Minimum direct gap and lattice parameter a in crystals of space group I-4m2 that contain arsenic

Listed here are 13 crystals of space group I-4m2 that contain arsenic with their minimum direct gap and lattice parameter a, as calculated with r2SCAN+D3(BJ) in VASP 6.6.1. I did not calculate the mean atomic mass: it follows from the formula alone.

```
crystal      mean atomic mass (u)  minimum direct gap (eV)  a (Å)
Al4GaAs3N2                     43                      1.5  3.682
Al4GaAs3P2                     46                      1.9  3.937
RbMg2AsSe                      58                      1.1  4.664
Al3Ga2As5                      60                      1.6  3.997
AlGa4As4N                      62                      0.7  3.847
AlGa4As4P                      64                      1.5  3.963
RbCa2AsSe                      64                      1.1  4.941
Al4GaSb2As3                    65                      1.0  4.140
Al3Sb2As                       67                      1.3  4.237
AlGa4SbAs4                     73                      0.9  4.064
AlIn2As2P                      73                      1.2  4.145
GaIn2As2P                      80                      0.6  4.141
In5As4P                        90                      0.3  4.274
```

On the whole, the mean atomic mass is lower where the minimum direct gap is larger. Compare AlIn2As2P and AlGa4As4N. Although the minimum direct gap of AlIn2As2P (1.2 eV) is larger than that of AlGa4As4N (0.7 eV), the mean atomic mass of AlIn2As2P (73 u) is higher than that of AlGa4As4N (62 u). The 3 crystals that contain indium have a mean minimum direct gap of 0.7 eV. The others average 1.3 eV. Of the crystals listed, Al4GaAs3P2 has the largest minimum direct gap, 1.9 eV, and In5As4P the smallest, 0.3 eV.